### Grüneisen parameter, minimum optical phonon frequency and entropy at 298 K of crystals that contain palladium

Listed here are 9 crystals that contain palladium together with their Grüneisen parameter, minimum optical phonon frequency and entropy at 298 K, each obtained from a PBEsol calculation in VASP 6.6.1.

```
crystal,Grüneisen parameter at 300 K,min. optical phonon at Γ (cm⁻¹),entropy at 298 K (J/(K·mol of atoms))
SrPd2As2 (I4/mmm),2.31,32.1,41.8
TaPdSi (Pnma),2.01,84.5,30.2
HfInPd2 (Heusler),2.45,91.7,43.7
YPd3 (Cu3Au type),2.14,128.3,37.6
AuPd3 (Cu3Au type),2.32,129.1,37.8
TaPd (P4/mmm),2.18,129.8,37.1
AlPd (P2_13),1.97,131.1,28.5
HfPd2 (I4/mmm),2.17,136.3,40.5
VPd (P4/mmm),2.14,169.9,31.2
```

Where the Grüneisen parameter is larger, the entropy at 298 K is mostly higher as well. AuPd3 goes against this trend. Its Grüneisen parameter is larger than that of SrPd2As2, 2.32 against 2.31. Yet its entropy at 298 K is lower, 37.8 J/(K·mol of atoms) against 41.8 J/(K·mol of atoms). The Grüneisen parameter is largest for HfInPd2 and smallest for AlPd, with values of 2.45 and 1.97.